The following table collects volume per atom and band gap for 9 crystals that contain phosphorus. These are calculated values, obtained with SCAN using VASP. The mean atomic mass follows from the formula alone, so it is not among the calculated results.

| crystal | structure | volume per atom (Å³) | mean atomic mass (u) | band gap (eV) |
|---|---|---|---|---|
| AlBPN | P3m1 | 11.393 | 20.69 | 1.7 |
| BP | zinc blende | 11.568 | 20.89 | 1.5 |
| AlGaPN | Pmm2 | 15.061 | 35.42 | 0.0 |
| Al3Ga2P5 | I-4m2 | 20.337 | 37.53 | 1.8 |
| Al3SbAsP | P3m1 | 24.020 | 51.43 | 0.7 |
| Zr3P4 | I-43d | 17.436 | 56.80 | 0.0 |
| In2PN | P-4m2 | 20.156 | 68.66 | 0.0 |
| In4SbP3 | Amm2 | 27.685 | 84.25 | 0.0 |
| Sr2Pd4BiAsP2 | Amm2 | 20.200 | 94.68 | 0.0 |

- There is a tendency in the table for the mean atomic mass to be higher where the volume per atom is larger.
- The tendency is not without exceptions. Compare Al3Ga2P5 with Zr3P4: the volume per atom of Al3Ga2P5, 20.337 Å³, is larger than the 17.436 Å³ of Zr3P4, and yet the mean atomic mass of Al3Ga2P5, 37.53 u, is lower than that of Zr3P4, 56.80 u.
- The volume per atom of In4SbP3, 27.685 Å³, is the largest in the table, while that of AlBPN, 11.393 Å³, is the smallest.

Not every crystal in this list has necessarily been made, and calculations like these cannot show whether it can be. Some exist only on paper.